We calculated the bulk modulus, Debye temperature, linear thermal expansion coefficient at 300 K and formation energy of 10 crystals of space group R-3m with PET-OMAD-S. The runs were done in UPET 0.3.1. The table shows the results.

```
crystal,bulk modulus (GPa),elastic Debye temperature (K),linear thermal expansion at 300 K (×10⁻⁶/K),formation energy (eV/atom)
Ba2SbCl,22.95,163,27,-1.6115
TlBiS2,43.02,189,24,-0.4363
GaSb,46.27,223,6,-0.0529
NaYS2,47.36,366,24,-1.9019
Sr2NCl,50.82,318,18,-1.5343
ZrHf2B6,227.95,709,5,-1.0595
Ti2VB6,248.54,1161,5,-1.0177
LuHf2B6,250.27,654,6,-0.9073
TiV2B6,251.71,1115,7,-0.9041
TiTaC2,261.19,609,7,-0.8816
```

Mean linear thermal expansion coefficient at 300 K of the 4 crystals that contain boron: 6 ×10⁻⁶/K. Mean linear thermal expansion coefficient at 300 K of the others: 18 ×10⁻⁶/K. Crystals with a higher Debye temperature mostly have a smaller linear thermal expansion coefficient at 300 K. The tendency does not hold for NaYS2 and GaSb. The Debye temperature of NaYS2 is higher (366 K, against 223 K for GaSb). Its linear thermal expansion coefficient at 300 K is larger (24 ×10⁻⁶/K, against 6 ×10⁻⁶/K).